### A comparison of surface energy, ionisation energy and minimum direct gap among films with (010) faces that contain antimony

For 10 films with (010) faces that contain antimony, the surface energy, ionisation energy and minimum direct gap were calculated with PBEsol using Quantum ESPRESSO, and the results are collected in the following table.

<table>
<tr><th>crystal</th><th>crystal structure</th><th>film</th><th>surface energy (J/m²)</th><th>ionisation energy (eV)</th><th>minimum direct gap (eV)</th></tr>
<tr><td>MgSb2(010)</td><td>P2_1/m</td><td>8.1 Å</td><td>0.3</td><td>4.518</td><td>0.63</td></tr>
<tr><td>GaIn2SbAs2(010)</td><td>Imm2</td><td>12.9 Å</td><td>0.6</td><td>4.567</td><td>0.52</td></tr>
<tr><td>Ge2BiSbTe5(010)</td><td>Cm</td><td>12.1 Å</td><td>0.2</td><td>4.601</td><td>0.50</td></tr>
<tr><td>AlGaInSb3(010)</td><td>Imm2</td><td>8.9 Å</td><td>0.5</td><td>4.641</td><td>0.57</td></tr>
<tr><td>Ga4InSb4P(010)</td><td>Cm</td><td>8.6 Å</td><td>0.5</td><td>4.669</td><td>0.69</td></tr>
<tr><td>AlGa3SbAs3(010)</td><td>Cm</td><td>10.2 Å</td><td>0.7</td><td>4.895</td><td>0.86</td></tr>
<tr><td>AlIn2Sb2P(010)</td><td>Cm</td><td>6.6 Å</td><td>0.6</td><td>4.992</td><td>0.66</td></tr>
<tr><td>Ga3InSbAs3(010)</td><td>Cm</td><td>4.2 Å</td><td>0.5</td><td>5.117</td><td>1.62</td></tr>
<tr><td>Al6SbAs3P2(010)</td><td>Cm</td><td>18.1 Å</td><td>0.9</td><td>5.132</td><td>1.08</td></tr>
<tr><td>Al3GaSb3P(010)</td><td>Cm</td><td>4.2 Å</td><td>0.5</td><td>5.239</td><td>1.56</td></tr>
</table>

On the whole, the ionisation energy follows the minimum direct gap, with crystals of larger minimum direct gap mostly showing a higher ionisation energy. A counterexample is provided by MgSb2(010), whose minimum direct gap of 0.63 eV is larger than the 0.50 eV of Ge2BiSbTe5(010), while its ionisation energy of 4.518 eV is lower than that of Ge2BiSbTe5(010), which is 4.601 eV. The two ends of the range in ionisation energy are marked by Al3GaSb3P(010), with 5.239 eV, and by MgSb2(010), with 4.518 eV. For the 5 crystals that contain aluminium, the ionisation energy averages 4.980 eV. The remaining entries average 4.694 eV.